A table of density, lattice parameter c and volume per atom for crystals with the rutile structure that contain chlorine

We calculated the density, lattice parameter c and volume per atom of 6 crystals with the rutile structure that contain chlorine with MACE-MPA-0, using MACE, and collected the results in the table. The mean atomic mass column needs no calculation of the crystal. The formula fixes it.

```
crystal	mean atomic mass (u)	density (g/cm³)	c (Å)	volume per atom (Å³)
FeCl2	42.2	3.15	3.5567	22.298
ZnCl2	45.4	3.29	3.5332	22.924
SrCl2	52.8	2.52	4.4919	34.781
CaCl2	37.0	2.10	4.1682	29.254
PbCl2	92.7	4.43	4.5006	34.716
MgCl2	31.7	2.34	3.7282	22.495
```

Crystals with a larger volume per atom mostly have a larger lattice parameter c as well. An exception is ZnCl2: its volume per atom is larger than that of FeCl2 (22.924 Å³ against 22.298 Å³), yet its lattice parameter c is smaller (3.5332 Å against 3.5567 Å). The volume per atom ranges from 22.298 Å³ for FeCl2 up to 34.781 Å³ for SrCl2. A series in which one element moves down its group shows the volume per atom increasing at every step: MgCl2 22.495 Å³, CaCl2 29.254 Å³, SrCl2 34.781 Å³.